**Calculated values of density, mean nearest-neighbour distance, maximum zone-centre phonon frequency without LO shift and minimum optical phonon frequency across elemental crystals**

The data set covers 10 elemental crystals. For each of them the density, mean nearest-neighbour distance, maximum zone-centre phonon frequency without LO shift and minimum optical phonon frequency were calculated in tblite with GFN1-xTB, and the results are listed in the table.

| crystal | density (g/cm³) | mean nearest-neighbour distance (Å) | max. phonon at Γ, no LO shift (cm⁻¹) | min. optical phonon at Γ (cm⁻¹) |
|---|---|---|---|---|
| Ge (P4_32_12) | 5.39 | 2.51 | 216 | 52.7 |
| Rh (P6_3/mmc) | 11.93 | 2.72 | 191 | 65.0 |
| Ru (P6_3/mmc) | 11.90 | 2.70 | 180 | 85.7 |
| Ti (hcp) | 4.34 | 2.96 | 307 | 151.9 |
| Ru (hcp) | 11.94 | 2.69 | 200 | 157.9 |
| C (Cmcm) | 3.31 | 1.52 | 1379 | 234.4 |
| C (R-3) | 3.68 | 1.50 | 1284 | 755.2 |
| C (I4/mmm) | 3.40 | 1.52 | 1353 | 758.3 |
| C (R-3m) | 2.32 | 1.42 | 1502 | 764.1 |
| C (Ia-3) | 3.70 | 1.47 | 1352 | 791.2 |

Of all entries, Ru (hcp) has the highest density, at 11.94 g/cm³, while C (R-3m) has the lowest density, at 2.32 g/cm³. The maximum zone-centre phonon frequencies without LO shift and densities in the table broadly move in opposite directions, so that a crystal with a higher maximum zone-centre phonon frequency without LO shift usually has a lower density. An example that runs the other way is Ru (hcp), whose maximum zone-centre phonon frequency without LO shift of 200 cm⁻¹ is higher than the 180 cm⁻¹ of Ru (P6_3/mmc), while its density, 11.94 g/cm³, is higher than the 11.90 g/cm³ found for Ru (P6_3/mmc).